# Elastic constant C12, mean nearest-neighbour distance, Poisson's ratio and formation energy of crystals that contain calcium

Calculations with MACE-MPA-0 in MACE were carried out for 17 crystals that contain calcium. The table lists the resulting elastic constant C12, mean nearest-neighbour distance, Poisson's ratio and formation energy.

| crystal | C12 (GPa) | mean nearest-neighbour distance (Å) | Poisson's ratio | formation energy (eV/atom) |
|---|---|---|---|---|
| RbCa4AsO3 (P-6m2) | 54.0 | 2.40 | 0.33 | −1.97 |
| Ba4CaSn5O15 (P4/mmm) | 81.0 | 2.24 | 0.25 | −2.31 |
| Ba2Ca2BiSbS (I4mm) | 12.1 | 3.04 | 0.22 | −1.34 |
| CaZrSO2 (P4/mmm) | 70.1 | 2.34 | 0.27 | −2.64 |
| Sr3CaPtO6 (R-3c) | 67.1 | 2.24 | 0.28 | −2.46 |
| BaCaTa2O6 (P4/mmm) | 103.7 | 2.19 | 0.35 | −2.96 |
| Ca4ZnO5 (I4/m) | 80.7 | 2.31 | 0.26 | −2.73 |
| Ca3PN (Pm-3m) | 36.8 | 2.57 | 0.22 | −1.04 |
| CaLi4ZnSn2 (R-3m) | 10.5 | 2.80 | 0.33 | −0.37 |
| Ba2CaSn3O9 (P4/mmm) | 84.3 | 2.23 | 0.26 | −2.30 |
| SrCaTa2O6 (P4/mmm) | 103.0 | 2.18 | 0.35 | −2.97 |
| CaPbSe2 (R-3m) | 23.5 | 3.03 | 0.25 | −1.28 |
| CaHg (CsCl type) | 21.0 | 3.29 | 0.26 | −0.55 |
| CaRuSO2 (P4/mmm) | 154.6 | 2.23 | 0.34 | −1.33 |
| CaMgV2P4 (P4/mmm) | 12.4 | 2.58 | 0.25 | −0.34 |
| CaTiSeO2 (P4/mmm) | 114.4 | 2.25 | 0.26 | −2.37 |
| Ca3ZnO (Pm-3m) | 33.8 | 2.63 | 0.25 | −1.28 |

The elastic constant C12 was highest for CaRuSO2 (154.6 GPa) and lowest for CaLi4ZnSn2 (10.5 GPa). In most cases, the crystals with the higher elastic constant C12 showed the smaller mean nearest-neighbour distance. The trend did not hold for CaHg compared with CaLi4ZnSn2. Although CaHg had the higher elastic constant C12 (21.0 GPa versus 10.5 GPa), its mean nearest-neighbour distance (3.29 Å) was larger than that of CaLi4ZnSn2 (2.80 Å). A mean elastic constant C12 of 86.1 GPa was found for the 11 crystals that contain oxygen, compared with 19.4 GPa for the remainder.